### Formation energy and density of states near the Fermi level across crystals that contain tin

For 8 crystals that contain tin I calculated the formation energy and density of states near the Fermi level with PBE, using VASP, and collected the results in the table below. The mean atomic mass isn't a calculated result. It follows directly from the chemical formula.

```
crystal            formation energy (eV/atom)  mean atomic mass (u)  DOS within 0.2 eV of the Fermi level (states/eV per atom)
Co3Ni3Sn2 (Pmm2)                      -0.0231                  73.8                                                       1.38
TiRuSn (P6_3/mmc)                     -0.3360                  89.2                                                       0.68
CuSnAs2 (I-42d)                       -0.0070                  83.0                                                       0.55
SiSn2C (Pmm2)                          0.4644                  69.4                                                       0.46
Ag3Pd3Sn2 (R-3m)                      -0.2419                 110.0                                                       0.36
Li3ZnSn (R3m)                         -0.3257                  41.0                                                       0.22
Sn3Se2 (P2_1/m)                       -0.1950                 102.8                                                       0.21
Si3Ge3Sn2 (R3m)                        0.1094                  67.4                                                       0.05
```

If you sort by density of states near the Fermi level, Co3Ni3Sn2 comes out on top with 1.38 states/eV per atom and Si3Ge3Sn2 at the bottom with 0.05 states/eV per atom. Sorting by density of states near the Fermi level doesn't put the mean atomic mass values in any recognisable order for this table.